# Crystals of space group Ima2 and their lattice parameter a and lattice parameter b

The table lists lattice parameter a and lattice parameter b for 7 crystals of space group Ima2. All values were calculated with Stillinger-Weber in LAMMPS 22 Jul 2025.

| crystal | a (Å) | b (Å) |
|---|---|---|
| Cd3HgTe3S | 8.910 | 8.9512 |
| ZnCdTeSe | 8.585 | 8.6087 |
| CdHgSeS | 8.414 | 8.4163 |
| CdHgS2 | 8.269 | 8.2700 |
| ZnCd3SeS3 | 8.178 | 8.1930 |
| CdZnS2 | 7.959 | 7.9016 |
| Zn2SeS | 7.855 | 7.8782 |

Lattice parameter b ranges from 7.8782 Å for Zn2SeS up to 8.9512 Å for Cd3HgTe3S. Every crystal holds the same place whether the table is sorted by lattice parameter b or by lattice parameter a.

Calculations of this kind do not show whether all of these crystals can be made, and some exist only on paper.